Calculations with r2SCAN in the unnamed plane-wave code provided the defect formation energy, maximum shift of a host atom and outward shift of the neighbours of the 10 point defects in crystals that contain chlorine listed here.

\begin{tabular}{lrrrrr}
\hline
crystal & crystal structure & defect & defect formation energy (eV) & max. shift of a host atom (Å) & mean outward shift of neighbours (Å) \\
\hline
ThCl4 & I4\_1/amd & Cl vacancy, cell of 29 atoms & 3.9 & 1.55 & -0.3 \\
KClO3 & R3m & Cl vacancy, cell of 44 atoms & 1.5 & 1.24 & -0.4 \\
CaCl2O4 & – & Cl vacancy, sheet, cell of 27 atoms & 0.9 & 0.68 & -0.4 \\
Rb2SbCl6 & Fm-3m & Cl vacancy, cell of 35 atoms & 1.0 & 0.33 & -0.2 \\
LaBi2ClO4 & P4/mmm & La-on-Bi antisite, cell of 32 atoms & -6.1 & 0.17 & 0.1 \\
NaScNCl & R3m & Sc-on-Na antisite, cell of 52 atoms & 0.6 & 0.15 & -0.1 \\
LaCl3 & P6\_3/m & Cl vacancy, cell of 23 atoms & 0.5 & 0.14 & 0.1 \\
Li5BrCl4 & I4/mmm & Li vacancy (next to 6 Cl), cell of 49 atoms & 5.1 & 0.13 & 0.1 \\
Na3ClO & Pm-3m & O vacancy, cell of 39 atoms & 5.5 & 0.06 & 0.1 \\
Rb2WCl6 & Fm-3m & Rb vacancy, cell of 35 atoms & 3.1 & 0.03 & 0.0 \\
\hline
\end{tabular}

The Cl vacancy in ThCl4 shows the largest maximum shift of a host atom in the table, 1.55 Å, while the Rb vacancy in Rb2WCl6 shows the smallest, 0.03 Å. Crystals with a larger maximum shift of a host atom mostly have a smaller outward shift of the neighbours. The La-on-Bi antisite in LaBi2ClO4 does not follow this tendency: its maximum shift of a host atom is larger than that of the Rb vacancy in Rb2WCl6 (0.17 Å compared with 0.03 Å), yet its outward shift of the neighbours is larger (0.1 Å compared with 0.0 Å).

All defects are treated as neutral. Their energies are given for atoms exchanged with the pure elements.